The table gives calculated band gap, elastic constant C11, elastic constant C44 and heat capacity at 300 K for 10 crystals that contain bromine. The calculations were done in VASP at the PBEsol level.

| crystal | band gap (eV) | C11 (GPa) | C44 (GPa) | isobaric heat capacity at 300 K (J/(K·mol of atoms)) |
|---|---|---|---|---|
| SrHBr (P4/nmm) | 3.4 | 74 | 26.72 | 19.3 |
| RbBr (CsCl type) | 4.0 | 37 | 7.35 | 27.3 |
| Ca2BrN (R-3m) | 2.3 | 127 | 33.11 | 23.0 |
| CuBr (wurtzite) | 0.5 | 70 | 10.78 | 24.4 |
| KBr (rock salt) | 4.3 | 37 | 4.98 | 25.9 |
| Ba2CuBrO2 (R-3m) | 2.2 | 72 | 13.96 | 22.7 |
| Sr2H2BrCl (P4mm) | 3.7 | 78 | 25.69 | 19.1 |
| LuBi2BrO4 (P4/mmm) | 1.2 | 175 | 30.04 | 21.8 |
| SrBr2 (fluorite) | 4.1 | 63 | 6.64 | 25.5 |
| LaBr3 (P6_3/m) | 3.2 | 44 | 24.65 | 24.9 |

- When we compare the elastic constant C11 with the heat capacity at 300 K, we see that a higher elastic constant C11 usually comes with a lower heat capacity at 300 K.
- Ca2BrN and SrHBr depart from this pattern. The elastic constant C11 is higher for Ca2BrN (127 GPa) than for SrHBr (74 GPa), yet the heat capacity at 300 K of Ca2BrN, at 23.0 J/(K·mol of atoms), is higher than the 19.3 J/(K·mol of atoms) found for SrHBr.
- We split the table into the 3 crystals that contain strontium and the others. The mean heat capacity at 300 K is 21.3 J/(K·mol of atoms) for the first group and 24.3 J/(K·mol of atoms) for the second.